**Distance to the site's neighbours and change in volume per atom of indium-doped crystals that contain germanium**

Each row is one of 9 indium-doped crystals that contain germanium, with its distance to the site's neighbours and change in volume per atom as calculated with PBEsol in VASP 6.6.1.

| crystal | crystal structure | defect | mean distance to neighbours (Å) | change in volume (%) |
|---|---|---|---|---|
| MgZnGeSnO6 | R3 | In-doped, cell of 40 atoms | 2.183 | 3.04 |
| Si3GeO8 | Pmmm | In-doped, cell of 48 atoms | 2.054 | 3.72 |
| Si9Ge | Cm | In-doped, cell of 30 atoms | 2.536 | 1.80 |
| Ru4Si3Ge | R3 | In-doped, cell of 32 atoms | 2.782 | 1.42 |
| Si3Ge | P-4m2 | In-doped, cell of 32 atoms | 2.524 | 1.37 |
| Ge3N4 | Fd-3m | In-doped, cell of 28 atoms | 2.068 | 3.40 |
| MgGa2GeN4 | Pmm2 | In-doped, +2% biaxial strain in the (001) plane, cell of 32 atoms | 2.123 | 2.18 |
| Nb3Ge | Pm-3n | In-doped, cell of 32 atoms | 2.935 | 1.23 |
| HfGe5N8 | I-4 | In-doped, cell of 28 atoms | 2.132 | 2.67 |

- Broadly, crystals with a larger distance to the site's neighbours have a smaller change in volume per atom, though not every pair follows this.
- Not every pair fits. With 2.183 Å, In-doped MgZnGeSnO6 has a larger distance to the site's neighbours than In-doped MgGa2GeN4 (2.123 Å), and still its change in volume per atom of 3.04 % is larger than that of In-doped MgGa2GeN4, 2.18 %.
- If we look down the change in volume per atom column, In-doped Si3GeO8 has the largest change in volume per atom, 3.72 %, while In-doped Nb3Ge has the smallest change in volume per atom, 1.23 %.